This memo covers 6 crystals of space group I-4m2 that contain selenium. Their density, band gap and volume per atom come from LDA calculations run in SIESTA and are given in the table that follows. Note for newcomers: the mean atomic mass column comes from the chemical formula, not from the calculations.

```
crystal     density (g/cm³)  mean atomic mass (u)  band gap (eV)  volume per atom (Å³)
Zn5SeS4               4.530                 53.41            2.0                  19.6
Cd5SeS4               5.166                 76.93            1.0                  24.7
ZnCd2Se3              5.824                 87.85            0.7                  25.1
GeBiSbSe4             6.465                102.75            0.0                  26.4
In2CuBiSe2            6.531                110.02            0.0                  28.0
Hg5SeS4               7.877                121.02            0.0                  25.5
```

The table shows an inverse tendency between band gap and mean atomic mass. A larger band gap mostly comes with a lower mean atomic mass.